For 11 films with (10-10) faces, we calculated the mean nearest-neighbour distance and work function with PBE, using Quantum ESPRESSO, and gathered the results in the table.

```
crystal          crystal structure                     film  mean nearest-neighbour distance (Å)  work function (eV)
Ti3Nb(10-10)                     –  11 Å, Nb at the surface                                 2.63                3.84
Al3Pt2(10-10)                P-3m1                   11.0 Å                                 2.50                4.67
YIn2N3(10-10)                P-3m1                   11.8 Å                                 2.26                4.82
FeNi(10-10)                   R-3m                    5.1 Å                                 2.45                4.52
PdTe2(10-10)             CdI2 type                    7.1 Å                                 2.68                4.80
La3ScIn2(10-10)              P-3m1                   14.4 Å                                 3.26                3.25
CuAuSb2(10-10)                   –  11 Å, Sb at the surface                                 2.68                4.34
WN(10-10)                 wurtzite                   10.1 Å                                 1.99                4.83
RuRe(10-10)                  P-3m1                    4.8 Å                                 2.62                4.76
Ti(10-10)                      hcp                    5.1 Å                                 2.74                3.97
Ru(10-10)                      hcp                   14.1 Å                                 2.64                4.79
```

A larger work function mostly comes with a smaller mean nearest-neighbour distance. Not every crystal fits. PdTe2(10-10) has a work function of 4.80 eV and FeNi(10-10) one of 4.52 eV, so the work function of PdTe2(10-10) is larger. Yet the mean nearest-neighbour distance of PdTe2(10-10) is larger: 2.68 Å against 2.45 Å.